Table of band gap and mean nearest-neighbour distance for crystals of space group Fm-3m

Here are 15 crystals of space group Fm-3m with their band gap and mean nearest-neighbour distance, calculated with SCAN using GPAW 26.7.0.

<table>
<tr><th>crystal</th><th>band gap (eV)</th><th>mean nearest-neighbour distance (Å)</th></tr>
<tr><td>K3Li</td><td>0.000</td><td>4.20</td></tr>
<tr><td>Cs3Bi</td><td>0.687</td><td>4.04</td></tr>
<tr><td>Rb3Bi</td><td>0.454</td><td>3.88</td></tr>
<tr><td>Ba3Sb</td><td>0.000</td><td>3.78</td></tr>
<tr><td>K3Bi</td><td>0.691</td><td>3.70</td></tr>
<tr><td>NaLi3</td><td>0.000</td><td>3.20</td></tr>
<tr><td>LaCl3</td><td>3.033</td><td>3.08</td></tr>
<tr><td>Li3Bi</td><td>0.409</td><td>2.90</td></tr>
<tr><td>Cs2CaZnBr6</td><td>3.278</td><td>2.90</td></tr>
<tr><td>Li3Pb</td><td>0.000</td><td>2.88</td></tr>
<tr><td>Cs2AgSbCl6</td><td>1.519</td><td>2.88</td></tr>
<tr><td>Li3Cd</td><td>0.000</td><td>2.86</td></tr>
<tr><td>KW3</td><td>0.000</td><td>2.82</td></tr>
<tr><td>NaZn2CuH6</td><td>0.000</td><td>1.92</td></tr>
<tr><td>Mg2FeH6</td><td>2.755</td><td>1.70</td></tr>
</table>

Between the band gap and the mean nearest-neighbour distance there is no clear connection in these results. Looking at mean nearest-neighbour distance, K3Li comes out highest at 4.20 Å and Mg2FeH6 lowest at 1.70 Å. Each step down the group in K3Bi 3.70 Å, Rb3Bi 3.88 Å, Cs3Bi 4.04 Å gives a higher value of the mean nearest-neighbour distance.